Using ABINIT at the LDA level, we have calculated the band gaps of 8 crystals of space group R-3m, and the table below sets them side by side. The crystal structures used here had been relaxed beforehand with PBE+D3(BJ). The mean atomic mass in the table is not a result of the calculations but follows directly from the formula.

| crystal | mean atomic mass (u) | band gap (eV) |
|---|---|---|
| MgCl2 | 31.7 | 5.2 |
| Sb2Te3 | 125.3 | 0.0 |
| MgI2 | 92.7 | 3.1 |
| GaS | 50.9 | 1.3 |
| In2S3 | 65.2 | 0.3 |
| MgBr2 | 61.4 | 4.1 |
| Bi2S3 | 102.8 | 0.4 |
| As2S3 | 49.2 | 0.6 |

In the table, MgCl2 has the largest band gap and Sb2Te3 the smallest, with values of 5.2 eV and 0.0 eV respectively. In most cases, a crystal with a higher mean atomic mass has a smaller band gap, though this should be read as a tendency rather than a strict rule. The tendency does not hold for MgI2 and As2S3. With a higher mean atomic mass (92.7 u against 49.2 u), MgI2 still has a larger band gap (3.1 eV against 0.6 eV). Among the crystals, 3 contain magnesium. Their band gap averages 4.1 eV, and that of the others averages 0.5 eV. Along MgCl2 5.2 eV, MgBr2 4.1 eV, MgI2 3.1 eV, where only one element changes and it descends its group, the band gap decreases at every step.